**Mean nearest-neighbour distance and band gap of films that contain sulfur**

Here are 15 films that contain sulfur with their mean nearest-neighbour distance and band gap. The values come from r2SCAN calculations run in VASP 6.6.1.

```
crystal         crystal structure    film  mean nearest-neighbour distance (Å)  band gap (eV)
Ag2SO4(010)                  Fddd   8.5 Å                                1.730          1.727
FeS2(100)                    Pnnm   6.6 Å                                2.118          0.000
NiS(11-20)                    R3m   4.7 Å                                2.205          0.000
PtS(101)                 P4_2/mmc   6.0 Å                                2.277          0.000
AgGaS2(110)                 I-42d   8.2 Å                                2.297          2.146
MgZnSeS(11-20)               P3m1   6.0 Å                                2.365          3.224
MgS(11-20)               wurtzite  14.1 Å                                2.409          4.124
YTi2S4I(101)               P4/mmm  12.4 Å                                2.419          0.000
MgCd2S3(010)                 Imm2  18.4 Å                                2.466          2.377
CdHgSeS(11-20)                R3m   6.5 Å                                2.534          1.494
Na4ZnCdS4(001)               I222  21.8 Å                                2.549          2.715
CdPbSeS(11-20)                R3m   6.1 Å                                2.579          1.888
Ba2S3(110)                 I4_1md   4.2 Å                                2.616          2.243
CsLuS2(11-20)                R-3m   6.0 Å                                2.830          2.187
Pb2SeS(11-20)                R-3m   6.5 Å                                2.884          0.000
```

Look at AgGaS2(110) and CsLuS2(11-20): band gap of 2.146 eV and 2.187 eV, nearly equal, mean nearest-neighbour distance of 2.297 Å and 2.830 Å, clearly not. Band gap and mean nearest-neighbour distance don't follow each other in any obvious way here. Mean band gap: 3.242 eV for the 3 crystals that contain magnesium, 1.200 eV for all others.